Calculated mean nearest-neighbour distance, density and band gap for crystals that contain gallium

For 12 crystals that contain gallium, the mean nearest-neighbour distance, density and band gap were calculated with r2SCAN+D3(BJ)-ATM in the unnamed code and are given in the table. Mean atomic masses are taken from the chemical formula and are not results of the calculations.

```
crystal	mean nearest-neighbour distance (Å)	density (g/cm³)	mean atomic mass (u)	band gap (eV)
Al4GaSbAs4 (R3m)	2.4647	4.19	59.91	0.757
GaInP2 (P-4m2)	2.4170	4.52	61.62	1.423
Ga2SbP (R3m)	2.4288	5.03	73.05	0.000
Ga2SbP (P-4m2)	2.4574	5.05	73.05	0.526
Al2GaIn2Sb5 (R3m)	2.6873	5.12	96.21	0.285
GaI3O9 (P6_3)	1.8274	5.24	45.72	3.949
Ga2Cu2Se3S (C2)	2.3268	5.37	66.94	0.792
Al2Ga2InN5 (Imm2)	1.9413	5.39	37.83	1.950
GaInSe3 (R32)	2.6111	5.98	84.29	0.000
AlGaIn4N6 (Cm)	2.0103	6.43	53.34	0.824
GaIn2N3 (Cm)	2.0298	6.76	56.90	0.539
GaInAu2O4 (C2/m)	2.0351	10.07	80.31	0.194
```

A tendency is seen for the mean atomic mass to be higher in crystals whose mean nearest-neighbour distance is larger. Al4GaSbAs4 does not follow this tendency. Compared with GaInAu2O4, it has the larger mean nearest-neighbour distance (2.4647 Å against 2.0351 Å), but the lower mean atomic mass (59.91 u against 80.31 u).